Using r2SCAN in VASP, we obtained the mean nearest-neighbour distance and density of states near the Fermi level of 9 crystals of space group P4/mbm. The table shows them. The mean atomic mass is not a calculated result. It follows from the formula.

| crystal | mean nearest-neighbour distance (Å) | mean atomic mass (u) | DOS within 0.2 eV of the Fermi level (states/eV per atom) |
|---|---|---|---|
| La2InRh2 | 2.9099 | 119.7 | 0.554 |
| KAsTe2 | 2.9840 | 92.3 | 0.633 |
| RbAsTe2 | 3.0137 | 103.9 | 0.640 |
| La2InCu2 | 2.8641 | 103.9 | 0.646 |
| CsAsTe2 | 3.0419 | 115.8 | 0.655 |
| LiSc2Ga2 | 2.7090 | 47.3 | 0.686 |
| NaAsTe2 | 2.9280 | 88.3 | 0.702 |
| La2MgCu2 | 2.9346 | 85.8 | 0.854 |
| Li2Sc2Sn | 2.6408 | 44.5 | 1.074 |

Mean atomic mass and density of states near the Fermi level mostly run in opposite directions. A higher mean atomic mass usually comes with a lower density of states near the Fermi level. An exception is CsAsTe2. Its mean atomic mass of 115.8 u is higher than the 92.3 u of KAsTe2. Its density of states near the Fermi level of 0.655 states/eV per atom is higher than the 0.633 states/eV per atom of KAsTe2. Li2Sc2Sn has the highest density of states near the Fermi level, 1.074 states/eV per atom. La2InRh2 has the lowest density of states near the Fermi level, 0.554 states/eV per atom.